**Mean nearest-neighbour distance and surface energy of films with (111) faces**

The following table collects calculated mean nearest-neighbour distance and surface energy for 10 films with (111) faces. We obtain them with PET-MAD-S 1.6 in UPET.

```
crystal     crystal structure    film  mean nearest-neighbour distance (Å)  surface energy (J/m²)
Mo(111)                   bcc   9.9 Å                                2.563                  3.235
Nb(111)                   bcc  17.9 Å                                2.774                  2.569
InPt3(111)         Cu3Au type   4.6 Å                                2.773                  1.475
Ga2Au(111)       antifluorite  10.5 Å                                2.613                  0.755
Zr3Al(111)         Cu3Au type   7.5 Å                                3.005                  1.789
FeIr3(111)         Cu3Au type   8.7 Å                                2.535                  2.624
HfIr3(111)         Cu3Au type   6.9 Å                                2.733                  2.840
TaCo3(111)         Cu3Au type  10.5 Å                                2.501                  3.076
Ag3Au(111)         Cu3Au type   9.4 Å                                2.898                  0.928
In(111)                   bcc   8.6 Å                                3.116                  0.354
```

The mean nearest-neighbour distance ranges from 2.501 Å for TaCo3(111) to 3.116 Å for In(111). The mean nearest-neighbour distance and the surface energy tend to move in opposite directions: a larger mean nearest-neighbour distance usually comes with a lower surface energy. Nb(111) runs against this tendency: its mean nearest-neighbour distance is larger than that of Ga2Au(111) (2.774 Å against 2.613 Å), yet its surface energy is higher (2.569 J/m² against 0.755 J/m²).